The table below lists the maximum atomic spin moments of 8 crystals of space group R32, calculated at the r2SCAN level with VASP. Structural relaxation preceded these calculations and was done with PBE+U. Unlike the other columns, the mean atomic mass was obtained from the formula rather than from the calculations.

| crystal | mean atomic mass (u) | max. spin moment of an atom (μB) |
|---|---|---|
| Sr7MnIr2O12 | 57 | 4.5 |
| SrV2Bi2O7 | 60 | 1.7 |
| SrMn2B2O7 | 28 | 3.8 |
| Ba6Cr5O15 | 51 | 2.7 |
| BaFe2Sb2O7 | 50 | 3.9 |
| SrMn2Sb2O7 | 46 | 3.8 |
| Sr7FeIr2O12 | 57 | 4.0 |
| BaCr2Fe2O7 | 39 | 3.9 |

In this set of crystals, knowing the mean atomic mass gives little indication of the maximum atomic spin moment. The 3 crystals that contain manganese have a mean maximum atomic spin moment of 4.0 μB, while the remaining ones average 3.2 μB. Ba6Cr5O15 and BaFe2Sb2O7 are almost equal in mean atomic mass, at 51 u and 50 u, but their maximum atomic spin moments of 2.7 μB and 3.9 μB are clearly distinct. The maximum atomic spin moment ranges from 1.7 μB for SrV2Bi2O7 to 4.5 μB for Sr7MnIr2O12.

Calculations of this kind do not show whether all of these crystals can be made, and some of them exist only on paper.